# Table of Fermi velocity and volume per atom for crystals of space group F-43m that contain lead

Each of the 12 crystals of space group F-43m that contain lead in this table has its Fermi velocity and volume per atom given, calculated with PBEsol in Quantum ESPRESSO 7.5.

| crystal | mean Fermi velocity (×10⁵ m/s) | volume per atom (Å³) |
|---|---|---|
| MnNiRhPb | 4.020 | 14.9 |
| Li2CuPb | 10.119 | 16.0 |
| Li2AgPb | 10.182 | 18.2 |
| InCuPtPb | 7.610 | 18.7 |
| LiInPtPb | 8.586 | 18.8 |
| LiAlAuPb | 9.093 | 19.9 |
| NaInPtPb | 8.674 | 20.3 |
| CdAg2Pb | 10.760 | 20.8 |
| Zn2CdPb | 10.170 | 20.9 |
| InCdPtPb | 9.533 | 21.4 |
| Na2CdPb | 7.444 | 24.6 |
| Na2InPb | 6.482 | 26.8 |

No clear link between the volume per atom and the Fermi velocity shows up in these rows. Averaged over the 3 crystals that contain sodium, the volume per atom is 23.9 Å³. Over the remaining ones it is 18.8 Å³.